Ionisation energy and mean nearest-neighbour distance of films that contain magnesium

For 12 films that contain magnesium, ionisation energy and mean nearest-neighbour distance were calculated with PBEsol using the unnamed plane-wave code and are tabulated below.

| crystal | crystal structure | film | ionisation energy (eV) | mean nearest-neighbour distance (Å) |
|---|---|---|---|---|
| MgZn2N2(10-11) | P-3m1 | 10.2 Å | 3.838 | 2.046 |
| Mg2ZnO3(11-20) | P-3m1 | 9.0 Å | 4.810 | 2.032 |
| MgZn4Te5(11-20) | R3m | 8.7 Å | 5.316 | 2.603 |
| MgZn2Te3(100) | Imm2 | 10.9 Å | 5.366 | 2.624 |
| Mg2Zn3Te5(010) | R3m | 6.6 Å | 5.486 | 2.629 |
| Mg2Cd3Te3Se2(010) | Cm | 6.7 Å | 5.517 | 2.626 |
| MgFeF4(100) | Cmmm | 6.7 Å | 5.543 | 1.962 |
| Mg2ZnSe2S(100) | Cmc2_1 | 6.2 Å | 5.843 | 2.430 |
| Mg2Zn3S5(11-20) | R3m | 5.8 Å | 6.102 | 2.302 |
| Mg2CdSe3(010) | Cc | 19.0 Å | 6.168 | 2.558 |
| MgCdS2(11-20) | P3m1 | 8.1 Å | 6.363 | 2.417 |
| MgSc2GeO6(010) | P2_1/c | 10.6 Å | 6.405 | 1.920 |

No clear link between mean nearest-neighbour distance and ionisation energy appears in these data. For the 7 crystals that contain zinc, the ionisation energy averages 5.252 eV. The remaining crystals average 5.999 eV.